We calculated the ionisation energy, minimum direct gap and surface energy of 19 films that contain arsenic with PBE in the unnamed code. The table reports the results.

```
crystal               crystal structure    film  ionisation energy (eV)  minimum direct gap (eV)  surface energy (J/m²)
Al2Ga2Sb3As(11-20)                  R3m  10.8 Å                     4.8                     0.69                   0.47
GaAs(10-10)                    wurtzite  14.0 Å                     4.9                     0.70                   0.48
AlTlAsP(010)                         Pm  14.6 Å                     5.1                     0.72                   0.40
CdAs(001)                          Pbca   8.2 Å                     4.5                     0.75                   0.33
Al3SbAs2(11-20)                    P3m1  10.3 Å                     5.0                     0.86                   0.58
Ga3As2P(100)                       Imm2   6.0 Å                     5.1                     0.89                   0.66
AlGa2In3As3P3(10-10)               P31m  12.3 Å                     5.0                     1.01                   0.35
Al2Ga2AsN3(010)                      Cm   5.1 Å                     5.2                     1.14                   0.74
Al2AsP(11-20)                       R3m   9.9 Å                     5.5                     1.18                   0.78
Al5GaAs6(10-10)                    P31m   6.1 Å                     5.4                     1.31                   0.68
Ga5InAs3P3(10-10)                  P31m   6.0 Å                     5.5                     1.39                   0.54
Al5As3P2(11-20)                     R3m   8.0 Å                     5.5                     1.45                   0.75
In2AsP(11-20)                       R3m   4.3 Å                     5.3                     1.68                   0.40
Al2GaAsP2(010)                     Imm2  11.8 Å                     5.3                     1.69                   0.92
Ga2InAs3(100)                      Imm2   4.1 Å                     5.2                     1.71                   0.40
GaInAs2(11-20)                      R3m   4.2 Å                     5.2                     1.72                   0.36
Ga4SbAsP2(11-20)                    R3m   4.1 Å                     5.3                     1.73                   0.40
AlGa2In2As5(11-20)                  R3m   4.2 Å                     5.3                     1.75                   0.40
Al3GaInAs5(11-20)                   R3m   4.1 Å                     5.4                     1.93                   0.47
```

Among these crystals, Al3GaInAs5(11-20) reaches the largest minimum direct gap. The crystal with the smallest minimum direct gap is Al2Ga2Sb3As(11-20). Where the ionisation energy is higher, the minimum direct gap is usually larger too. The tendency does not hold for Al2AsP(11-20) and GaInAs2(11-20). Although the ionisation energy is higher for Al2AsP(11-20), at 5.5 eV compared with 5.2 eV, its minimum direct gap of 1.18 eV is smaller than the 1.72 eV of GaInAs2(11-20). Averaged over the 7 crystals that contain indium, the minimum direct gap is 1.60 eV. For the remaining crystals the mean is 1.09 eV.